### Computed ionisation energy and effective electron mass of single layers

The table below lists the ionisation energy and effective electron mass of 9 single layers. All values were calculated with PBE+D3(BJ) in GPAW 26.7.0.

```
crystal	ionisation energy (eV)	electron mass (mₑ)
BiSbTe2S	5.1	0.1
Ga3In3Te2Se4	5.5	0.2
Ga3Se2S	6.0	0.2
GeP	5.6	0.3
SnSeS	6.1	0.3
WMoS4	5.8	0.4
ZrHfN2Cl2	6.7	0.6
NiO2	8.1	1.0
ZrHfO4	7.8	1.4
```

At 8.1 eV, the ionisation energy of NiO2 is the highest in the table. At the other end stands BiSbTe2S, with 5.1 eV. As a rule, a higher ionisation energy goes with a larger effective electron mass, though the rule need not hold for every pair. Ga3Se2S and GeP form an exception. The ionisation energy of Ga3Se2S (6.0 eV) is higher than that of GeP (5.6 eV). Even so, the effective electron mass of Ga3Se2S (0.2 mₑ) is smaller than that of GeP (0.3 mₑ).